# Computed distance to the site's neighbours and change in volume per atom for point defects in crystals that contain gallium

The table lists the distance to the site's neighbours and change in volume per atom of 9 point defects in crystals that contain gallium. All values were calculated with PET-OMat-S+D3(BJ) in UPET.

| crystal | crystal structure | defect | mean distance to neighbours (Å) | change in volume (%) |
|---|---|---|---|---|
| GaInSb2 | P1 | Se-doped, cell of 36 atoms | 2.71 | −0.38 |
| AlGa5As3P3 | Cm | Sn-doped, cell of 36 atoms | 2.55 | 1.58 |
| Ga5InAs6 | P3m1 | Ge-doped, cell of 48 atoms | 2.50 | 0.44 |
| GaIn3Se3S | P3m1 | Zn-doped, cell of 32 atoms | 2.49 | −0.75 |
| Ga2AsN | P3m1 | 12.5% Ge | 2.38 | −0.60 |
| AlGaSbAs | P3m1 | 12.5% O | 2.32 | −1.67 |
| GaS | P6_3mc | P-doped, cell of 48 atoms | 2.31 | −0.15 |
| AlGaO3 | R3c | Zn-doped, cell of 40 atoms | 2.12 | 0.71 |
| Ga3AlN4 | P-43m | 8.33% Sn | 2.06 | 1.73 |

In this set, the distance to the site's neighbours and the change in volume per atom seem to vary independently of each other.